## Band gap and electron affinity of films that contain tellurium

For each of 8 films that contain tellurium, the table gives the band gap and electron affinity as calculated with HSE06@PBE in GPAW. The crystal structures had been relaxed beforehand with PBEsol.

```
crystal,crystal structure,film,band gap (eV),electron affinity (eV)
Na2Te(311),antifluorite,8.7 Å,2.04,2.4
GeSnTeSe(11-20),R3m,6.3 Å,0.70,4.0
HgTe(10-10),P3_121,6.5 Å,1.05,4.1
MgZnTe2(11-20),P3m1,11.0 Å,2.91,3.1
LiAgTe(110),half-Heusler,6.9 Å,1.40,3.4
ZnCd2Te2S(11-20),P3m1,4.3 Å,2.92,3.1
Ge2SnTe2Se(11-20),P3m1,4.2 Å,0.93,3.8
Li2Te(111),antifluorite,3.7 Å,3.75,1.4
```

The electron affinity of HgTe(10-10) is the largest in the table, at 4.1 eV, and that of Li2Te(111) the smallest, at 1.4 eV. On the whole, the electron affinity falls as the band gap rises. ZnCd2Te2S(11-20) and Na2Te(311) run against this: ZnCd2Te2S(11-20) has the larger band gap (2.92 eV against 2.04 eV), yet its electron affinity is larger, 3.1 eV against 2.4 eV.